# Crystals that contain beryllium and their calculated band gap and volume per atom

We calculated the band gap and volume per atom of 11 crystals that contain beryllium with r2SCAN, using VASP, and the results are collected in the following table. Unlike the other columns, the mean atomic mass is determined by the formula alone and is not a result of the calculations.

| crystal | structure | mean atomic mass (u) | band gap (eV) | volume per atom (Å³) |
|---|---|---|---|---|
| BeCu2 | cubic Laves | 45 | 0.0 | 11.82 |
| Be3Ni | Cu3Au type | 21 | 0.0 | 8.39 |
| ZnBePb2As4 | P1 | 99 | 0.0 | 25.02 |
| Ti3BeGa2 | P-3m1 | 49 | 0.0 | 14.70 |
| Be2SiSnAs4 | I-4 | 58 | 1.0 | 20.59 |
| MnBeSe2 | P-4m2 | 55 | 1.2 | 21.16 |
| NaBeSb | P6_3/mmc | 51 | 1.2 | 23.15 |
| BeSiAs2 | I-42d | 47 | 1.3 | 18.97 |
| ZnBeHgTe3 | Cm | 110 | 1.3 | 28.42 |
| BeCdSi2P4 | I-4 | 38 | 1.6 | 18.88 |
| BeF2 | P6_222 | 16 | 8.9 | 12.14 |

The volume per atom ranges from 8.39 Å³ for Be3Ni to 28.42 Å³ for ZnBeHgTe3. There is a tendency for the volume per atom to increase along with the mean atomic mass: crystals with a higher mean atomic mass mostly have a larger volume per atom. Not all crystals follow this pattern. The mean atomic mass is higher for Be2SiSnAs4 (58 u) than for NaBeSb (51 u), whereas the volume per atom of Be2SiSnAs4 (20.59 Å³) is smaller than that of NaBeSb (23.15 Å³).

These results do not imply that all of the crystals can be prepared. Calculations of this kind are silent on that question, and some of the structures are hypothetical.